## Crystals that contain hafnium: calculated formation energy and maximum atomic spin moment

Below are calculated values of the formation energy and maximum atomic spin moment for 7 crystals that contain hafnium, obtained with PBEsol in VASP 6.6.1. The column of mean atomic masses is derived from the formulas, not from the calculations.

| crystal | formation energy (eV/atom) | mean atomic mass (u) | max. spin moment of an atom (μB) |
|---|---|---|---|
| Hf4VN3 (P6_3/mmc) | −1.40 | 100.87 | 1.233 |
| Hf2Ti4TaNbO16 (Imm2) | −3.16 | 44.93 | 0.468 |
| Ba2HfRuO6 (Fm-3m) | −2.73 | 65.02 | 1.359 |
| HfNbVMoO8 (P2) | −2.59 | 45.52 | 1.833 |
| HfTi5Cr2N8 (I4/mmm) | −1.59 | 39.62 | 2.151 |
| HfAl2Cu2SnO8 (Imm2) | −2.09 | 43.30 | 0.167 |
| HfIn2Cu2SnO8 (Imm2) | −1.60 | 55.85 | 0.147 |

Within this table, the mean atomic mass and the maximum atomic spin moment show no clear relation to each other. Hf2Ti4TaNbO16 and HfNbVMoO8 have nearly the same mean atomic mass (44.93 u and 45.52 u), yet their maximum atomic spin moment differs clearly, 0.468 μB against 1.833 μB.